## Computed distance to the site's neighbours, substitution energy, change in volume per atom and maximum gap near the Fermi level for a set of tellurium-doped crystals that contain arsenic

The table lists the distance to the site's neighbours, substitution energy, change in volume per atom and maximum gap near the Fermi level of 7 tellurium-doped crystals that contain arsenic, calculated with PBEsol in GPAW.

| crystal | crystal structure | defect | mean distance to neighbours (Å) | substitution energy (eV) | change in volume (%) | max. gap near the Fermi level (eV) |
|---|---|---|---|---|---|---|
| AlGaSbAs | R3m | Te-doped, cell of 28 atoms | 2.755 | 0.8 | 2.4 | 0.39 |
| Al2Ga2SbAs3 | Pmm2 | Te-doped, cell of 32 atoms | 2.710 | 0.3 | 0.9 | 0.53 |
| Al3In2As3P2 | R3m | Te-doped, cell of 30 atoms | 2.733 | 1.0 | 2.6 | 0.57 |
| AlInAs2 | P-4m2 | Te-doped, cell of 32 atoms | 2.790 | 0.9 | 2.2 | 0.58 |
| Al4SbAs2P | R3m | Te-doped, cell of 32 atoms | 2.690 | 0.1 | -0.2 | 0.71 |
| AlGa2As3 | Imm2 | Te-doped, +0.75% biaxial strain in the (001) plane, cell of 30 atoms | 2.694 | 1.0 | 1.6 | 0.78 |
| B6As | R-3m | Te-doped, cell of 28 atoms | 2.103 | 2.8 | 2.9 | 2.10 |

The largest change in volume per atom in the table belongs to Te-doped B6As (2.9 %), the smallest to Te-doped Al4SbAs2P (-0.2 %). As a rule, a higher substitution energy goes with a larger change in volume per atom, though not in every case. The tendency fails for Te-doped AlGa2As3 and Te-doped AlGaSbAs. Although Te-doped AlGa2As3 has the higher substitution energy (1.0 eV against 0.8 eV), its change in volume per atom is smaller (1.6 % against 2.4 %). Defect energies: neutral defects, with atoms exchanged with the pure elements.